Computed volume per atom, density and formation energy across crystals of space group I4/mmm

Calculations with r2SCAN in VASP 6.6.1 provided the volume per atom, density and formation energy of 19 crystals of space group I4/mmm, which are summarized in the table below. The mean atomic mass listed in the table is not a calculated result. It follows directly from the chemical formula. Calculations of this kind do not show whether all of these crystals can be made, and some of them exist only on paper.

<table>
<tr><th>crystal</th><th>volume per atom (Å³)</th><th>density (g/cm³)</th><th>formation energy (eV/atom)</th><th>mean atomic mass (u)</th></tr>
<tr><td>ZrH2</td><td>9.15</td><td>5.640</td><td>-0.641</td><td>31</td></tr>
<tr><td>Mg6HgO7</td><td>10.38</td><td>5.239</td><td>-2.524</td><td>33</td></tr>
<tr><td>TiTa2W2C5</td><td>10.65</td><td>13.060</td><td>-0.448</td><td>84</td></tr>
<tr><td>Ca2HgH6</td><td>11.38</td><td>4.650</td><td>-0.216</td><td>32</td></tr>
<tr><td>Nb4CN2</td><td>12.15</td><td>8.035</td><td>-1.008</td><td>59</td></tr>
<tr><td>Co2Ni3Si10</td><td>12.66</td><td>5.025</td><td>-0.422</td><td>38</td></tr>
<tr><td>V2Pb3O7</td><td>12.72</td><td>9.092</td><td>-1.928</td><td>70</td></tr>
<tr><td>Al7CuRu8</td><td>13.19</td><td>8.348</td><td>-0.575</td><td>66</td></tr>
<tr><td>Mg2ScPO2</td><td>13.55</td><td>3.197</td><td>-2.409</td><td>26</td></tr>
<tr><td>Ba2SrHf4PbO12</td><td>14.17</td><td>8.646</td><td>-3.514</td><td>74</td></tr>
<tr><td>W3Ge4</td><td>15.13</td><td>13.203</td><td>0.114</td><td>120</td></tr>
<tr><td>TiPt8</td><td>15.20</td><td>19.528</td><td>-0.488</td><td>179</td></tr>
<tr><td>Ba2FeF6</td><td>15.23</td><td>5.386</td><td>-3.602</td><td>49</td></tr>
<tr><td>Hg4Pd5</td><td>17.66</td><td>13.941</td><td>-0.132</td><td>148</td></tr>
<tr><td>Cs2SiCl2F4</td><td>22.46</td><td>3.621</td><td>-2.877</td><td>49</td></tr>
<tr><td>Ag2Sb2TeSe3</td><td>24.61</td><td>6.947</td><td>-0.122</td><td>103</td></tr>
<tr><td>Sn4PbSe5</td><td>27.69</td><td>6.458</td><td>-0.461</td><td>108</td></tr>
<tr><td>MgPb2TeSe2</td><td>28.39</td><td>7.059</td><td>-0.785</td><td>121</td></tr>
<tr><td>Sr2Bi</td><td>39.52</td><td>5.381</td><td>-0.944</td><td>128</td></tr>
</table>

The largest volume per atom in the table belongs to Sr2Bi, at 39.52 Å³, and the smallest to ZrH2, at 9.15 Å³. There is a general tendency for the volume per atom to be larger in crystals whose mean atomic mass is higher. Not every pair follows the rule. For TiTa2W2C5 the mean atomic mass is 84 u and for Mg2ScPO2 it is 26 u, yet the volume per atom of TiTa2W2C5 (10.65 Å³) is smaller than that of Mg2ScPO2 (13.55 Å³). Averaged over the 3 crystals that contain selenium, the volume per atom is 26.90 Å³. For the remaining crystals the average is 15.33 Å³.